Record of density of states near the Fermi level, product of resistivity and mean free path, elastic constant C12 and c-axis Drude plasma energy for crystals that contain titanium

The table below lists the density of states near the Fermi level, product of resistivity and mean free path, elastic constant C12 and c-axis Drude plasma energy of 9 crystals that contain titanium, all calculated with PBEsol in the unnamed code.

| crystal | structure | DOS within 0.2 eV of the Fermi level (states/eV per atom) | resistivity × mean free path (×10⁻¹⁶ Ω m²) | C12 (GPa) | c-axis Drude plasma energy (eV) |
|---|---|---|---|---|---|
| Ti3Zn2W | P4/mmm | 0.793 | 12.38 | 132 | 2.373 |
| TiIrRuW | P4mm | 0.958 | 9.71 | 188 | 2.849 |
| Ti2NbRu3 | P4/mmm | 0.542 | 13.79 | 143 | 2.900 |
| Ti2AlRu | P4/mmm | 0.969 | 11.11 | 126 | 2.998 |
| TiTaAlMo | P4mm | 0.508 | 20.76 | 127 | 3.245 |
| HfTiPC | P3m1 | 0.586 | 12.65 | 108 | 3.512 |
| Ti3Cu2Mo | P4/mmm | 1.163 | 9.08 | 135 | 3.658 |
| TiAl2Pt | P4/mmm | 0.366 | 21.17 | 106 | 4.014 |
| TiNb2Ru3 | P-3m1 | 1.171 | 7.53 | 225 | 5.253 |

A larger product of resistivity and mean free path tended to go with a lower elastic constant C12 in this table. Ti2NbRu3 and Ti2AlRu were one exception. Although Ti2NbRu3 had the larger product of resistivity and mean free path (13.79 ×10⁻¹⁶ Ω m², against 11.11 ×10⁻¹⁶ Ω m² for Ti2AlRu), its elastic constant C12 of 143 GPa was higher than the 126 GPa of Ti2AlRu. Of the crystals in the table, TiNb2Ru3 had the highest elastic constant C12 (225 GPa) and TiAl2Pt the lowest elastic constant C12 (106 GPa).